This table collects calculated change in volume per atom and distance to the site's neighbours for 10 point defects in crystals that contain tellurium, obtained with r2SCAN+D3(BJ) in VASP.

| crystal | crystal structure | defect | change in volume (%) | mean distance to neighbours (Å) |
|---|---|---|---|---|
| CrSiTe3 | R-3 | Ge-doped, cell of 30 atoms | 0.241 | 2.520 |
| InTe | P6_3/mmc | P-doped, cell of 32 atoms | −2.452 | 2.535 |
| Ga4Te3Se | P3m1 | Sb-doped, cell of 32 atoms | −1.311 | 2.580 |
| W2Te3S | Pm | 25% Sb | 2.687 | 2.589 |
| Mo4Te3S5 | Cm | 12.5% Sc | 1.263 | 2.620 |
| ZrPtTeSe3 | P3m1 | Bi-doped, cell of 24 atoms | −0.796 | 2.737 |
| MoTe2 | P2_1/m | 6.25% Bi | −1.126 | 2.831 |
| HfTe2 | CdI2 type | Sc-doped, cell of 27 atoms | −0.246 | 2.904 |
| W4TeSe7 | Pm | 25% Bi | 10.358 | 2.938 |
| Te | P3_221 | 11.1% Bi, +1.6% biaxial strain in the (0001) plane | −1.004 | 2.998 |

In this table, the change in volume per atom and the distance to the site's neighbours show no clear relation. Te with 11.1% Bi has the largest distance to the site's neighbours in the table, 2.998 Å, and Ge-doped CrSiTe3 has the smallest, 2.520 Å.